Crystals with the wurtzite structure: minimum direct gap, density, effective hole mass and lattice parameter c

Calculations with AM05 in SIESTA gave the minimum direct gap, density, effective hole mass and lattice parameter c of the 8 crystals with the wurtzite structure in this table.

```
crystal  minimum direct gap (eV)  density (g/cm³)  hole mass (mₑ)  c (Å)
AlP                        2.333             2.32             0.5   6.37
SiC                        3.832             3.18             0.7   5.07
AlN                        4.235             3.24             0.6   4.99
BN                         8.314             3.48             0.7   4.21
GaP                        1.308             4.08             0.2   6.36
AlSb                       1.059             4.16             0.2   7.19
InP                        0.688             4.67             0.1   6.86
GaN                        1.916             6.04             0.4   5.21
```

Of these, AlSb has the largest lattice parameter c (7.19 Å) and BN the smallest lattice parameter c (4.21 Å). As a tendency, the minimum direct gap is smaller where the lattice parameter c is larger.

AlP breaks this tendency: its lattice parameter c is larger than that of GaP (6.37 Å against 6.36 Å), yet its minimum direct gap is larger (2.333 eV against 1.308 eV). The lattice parameter c grows at every step along BN 4.21 Å, AlN 4.99 Å, GaN 5.21 Å, where one element moves down its group. The 3 crystals that contain nitrogen have a mean lattice parameter c of 4.80 Å, the others one of 6.37 Å.